## A comparison of distance to the site's neighbours and change in volume per atom across point defects in crystals that contain boron

The distance to the site's neighbours and change in volume per atom of 8 point defects in crystals that contain boron are given in the table below. None of these values is measured: each was calculated with PET-OMat-S in UPET 0.3.1.

| crystal | crystal structure | defect | mean distance to neighbours (Å) | change in volume (%) |
|---|---|---|---|---|
| Mg2WB6 | P6/mmm | Cd-doped, cell of 36 atoms | 2.58 | 1.7 |
| OsB2 | Pmmn | Mo-doped, cell of 24 atoms | 2.25 | -0.1 |
| AlBSb2 | R3m | Hg-doped, cell of 28 atoms | 2.73 | 0.2 |
| SiB3 | Imma | N-doped, cell of 32 atoms | 1.84 | -0.8 |
| Fe2B | I4/mcm | 25% Mn | 2.49 | -0.1 |
| B6PN5 | P31m | 25% C | 1.62 | -2.7 |
| GaBP2 | R3m | Mg-doped, cell of 28 atoms | 2.38 | 0.5 |
| TiB | Pnma | Sc-doped, cell of 32 atoms | 2.45 | 1.4 |

Broadly speaking, the distance to the site's neighbours and the change in volume per atom rise together, though there are some exceptions. Hg-doped AlBSb2 and Sc-doped TiB are a case where the tendency fails, since Hg-doped AlBSb2 has the larger distance to the site's neighbours (2.73 Å compared with 2.45 Å) but a change in volume per atom that is smaller (0.2 % compared with 1.4 %). Another case that does not fit is Fe2B with 25% Mn against Mg-doped GaBP2. Although Fe2B with 25% Mn has the larger distance to the site's neighbours, at 2.49 Å rather than 2.38 Å, its change in volume per atom of -0.1 % is smaller than the 0.5 % calculated for Mg-doped GaBP2. The distance to the site's neighbours ranges from 1.62 Å for B6PN5 with 25% C up to 2.73 Å for Hg-doped AlBSb2.